# Values of mean nearest-neighbour distance and surface energy for films with (100) faces that contain antimony

For 8 films with (100) faces that contain antimony, the table gives the mean nearest-neighbour distance and surface energy, all calculated in VASP at the PBEsol level.

```
crystal           crystal structure    film  mean nearest-neighbour distance (Å)  surface energy (J/m²)
Ga3In2Sb5(100)                 Imm2   4.4 Å                                2.650                  0.427
InSb(100)                      Imm2  11.2 Å                                3.031                  0.438
AlIn4Sb5(100)                  Imm2   6.9 Å                                2.765                  0.496
Al2InSb3(100)                 I-4m2   6.7 Å                                2.704                  0.584
Ga3In2SbAs4(100)              I-4m2   6.3 Å                                2.537                  0.600
AlIn2SbP2(100)                 Imm2   6.3 Å                                2.507                  0.657
Al6SbAs2P3(100)                  C2  12.0 Å                                2.397                  0.857
LaSbTe(100)                  P4/nmm   6.5 Å                                3.113                  0.998
```

Among these, LaSbTe(100) has the highest surface energy (0.998 J/m²) and Ga3In2Sb5(100) has the lowest surface energy (0.427 J/m²). The mean nearest-neighbour distance doesn't follow the surface energy in any obvious pattern across this table.